# Computed mean nearest-neighbour distance and density for crystals of two elements

Calculated values of the mean nearest-neighbour distance and density are reported here for 9 crystals of two elements. All calculations used r2SCAN as implemented in VASP.

| crystal | structure | mean nearest-neighbour distance (Å) | density (g/cm³) |
|---|---|---|---|
| Al2Ni | I4/mcm | 2.4518 | 4.6 |
| LuSi2 | P6/mmm | 2.5634 | 7.1 |
| Hf3Bi | P6_3/mmc | 3.0820 | 13.9 |
| Nb15Sn | Pm-3m | 2.8391 | 8.6 |
| Pd4Mo | I4/m | 2.7210 | 11.7 |
| PtGe4 | Ccce | 2.5735 | 9.1 |
| AuW3 | Fm-3m | 2.7697 | 19.0 |
| NaBi3 | Cu3Au type | 3.4875 | 9.0 |
| LaI | NiAs type | 3.3525 | 6.6 |

Among the crystals listed, AuW3 has the highest density (19.0 g/cm³) and Al2Ni the lowest (4.6 g/cm³). Within this set, the mean nearest-neighbour distance shows no consistent dependence on the density. PtGe4 (density 9.1 g/cm³, mean nearest-neighbour distance 2.5735 Å) and NaBi3 (density 9.0 g/cm³, mean nearest-neighbour distance 3.4875 Å) are nearly matched in the first property and distinct in the second.